# Mean nearest-neighbour distance and maximum zone-centre phonon frequency without LO shift in crystals of space group Imm2

Using SevenNet-0 as implemented in SevenNet 0.13.0, the mean nearest-neighbour distance and maximum zone-centre phonon frequency without LO shift were computed for 8 crystals of space group Imm2. The table summarizes these values.

```
crystal,mean nearest-neighbour distance (Å),"max. phonon at Γ, no LO shift (cm⁻¹)"
ZrHfNbN3,2.24,468
BaTiAl2O6,1.94,826
In2Ag2Au3Sn2,2.83,136
YScGaN3,2.22,567
YScInN3,2.32,515
YScAlN3,2.16,601
HfTi2CN2,2.15,566
ZrHf2CN2,2.28,537
```

Crystals with a higher maximum zone-centre phonon frequency without LO shift tend to have a smaller mean nearest-neighbour distance, although the relation is not strict. The comparison of YScGaN3 with HfTi2CN2 runs against this pattern. Although YScGaN3 has a higher maximum zone-centre phonon frequency without LO shift (567 cm⁻¹ versus 566 cm⁻¹), its mean nearest-neighbour distance of 2.22 Å is larger than that of HfTi2CN2 (2.15 Å). In the series YScAlN3 601 cm⁻¹, YScGaN3 567 cm⁻¹, YScInN3 515 cm⁻¹, only one element changes, moving down a group of the periodic table, and the maximum zone-centre phonon frequency without LO shift falls at each step. Of all the entries, In2Ag2Au3Sn2 shows the lowest maximum zone-centre phonon frequency without LO shift and BaTiAl2O6 the highest, with values of 136 cm⁻¹ and 826 cm⁻¹ respectively.